### Table of formation energy and volume per atom for crystals that contain antimony

For 16 crystals that contain antimony, the formation energy and volume per atom were calculated with PBEsol, using VASP, and are collected in the table.

```
crystal,structure,formation energy (eV/atom),volume per atom (Å³)
MgSnSb2,R3m,-0.0490,34.31
BaSr2Sb2,Cmc2_1,-1.0040,38.87
AlSbAsP,Cm,-0.0571,23.95
NiReSb,half-Heusler,0.6256,16.45
Sc6FeSb2,P-62m,-0.6172,21.12
ZnGaSb,half-Heusler,0.1790,22.64
SbTe,rock salt,-0.0015,30.33
In4Sb3N,Cm,0.1027,28.71
In4Ag3Sb,Pm,0.0189,22.41
Sr3Zn6SbAs5,P31m,-0.6126,22.60
AlIn7Sb2As6,Pm,-0.1642,29.06
BaLiSb,P-6m2,-0.9200,30.82
Ga5SbAs2P2,R3m,-0.2677,22.73
AlGaTlSb3,P3m1,0.0070,31.38
Al3Ga3Sb2As4,P3m1,-0.2507,24.83
BiSb,P4/mmm,0.0641,31.30
```

Within this set, the volume per atom and the formation energy vary without a clear connection. A similar volume per atom, 30.82 Å³ for BaLiSb and 31.30 Å³ for BiSb, is accompanied by a clearly different formation energy: -0.9200 eV/atom and 0.0641 eV/atom respectively. The formation energy ranges from -1.0040 eV/atom for BaSr2Sb2 to 0.6256 eV/atom for NiReSb.